### Minimum direct gap, mean nearest-neighbour distance and density for a set of crystals that contain tantalum

For 10 crystals that contain tantalum, minimum direct gap, mean nearest-neighbour distance and density were computed with ABINIT at the LDA level and are collected below.

| crystal | minimum direct gap (eV) | mean nearest-neighbour distance (Å) | density (g/cm³) |
|---|---|---|---|
| Sr2TaAlO6 (Fm-3m) | 3.70 | 2.06 | 7.0 |
| TaTlPt (half-Heusler) | 1.05 | 2.68 | 16.2 |
| Ta2PbO6 (P-31m) | 3.02 | 2.03 | 8.9 |
| TaRuAs (half-Heusler) | 1.09 | 2.54 | 11.8 |
| TaRuBi (half-Heusler) | 0.97 | 2.68 | 13.7 |
| TaGaPt (half-Heusler) | 0.95 | 2.57 | 14.1 |
| TaAlPt (half-Heusler) | 0.49 | 2.58 | 12.6 |
| TaInPt (half-Heusler) | 1.00 | 2.66 | 14.1 |
| TaRuP (half-Heusler) | 1.70 | 2.49 | 10.9 |
| TaRuSb (half-Heusler) | 1.78 | 2.63 | 11.9 |

Mean nearest-neighbour distance is not monotonic along TaAlPt 2.58 Å, TaGaPt 2.57 Å, TaInPt 2.66 Å, TaTlPt 2.68 Å, where a single element moves down its group. In general, density and mean nearest-neighbour distance rise together in this set. Compared with TaRuSb, TaGaPt has a higher density (14.1 g/cm³ versus 11.9 g/cm³) and yet a smaller mean nearest-neighbour distance (2.57 Å versus 2.63 Å).